Calculated with r2SCAN+rVV10 in VASP, the density of states near the Fermi level and Drude plasma energy of 8 crystals with the fcc structure are listed here.

```
crystal,DOS within 0.2 eV of the Fermi level (states/eV per atom),Drude plasma energy (eV)
Pb,0.48,9.58
Ag,0.25,9.39
Pt,1.73,8.90
K,0.73,4.29
Li,0.46,6.90
Ru,1.03,10.78
Au,0.27,9.16
Ca,1.15,4.61
```

At the ends of the density of states near the Fermi level range stand Ag, with 0.25 states/eV per atom, and Pt, with 1.73 states/eV per atom. No clear link between Drude plasma energy and density of states near the Fermi level appears here.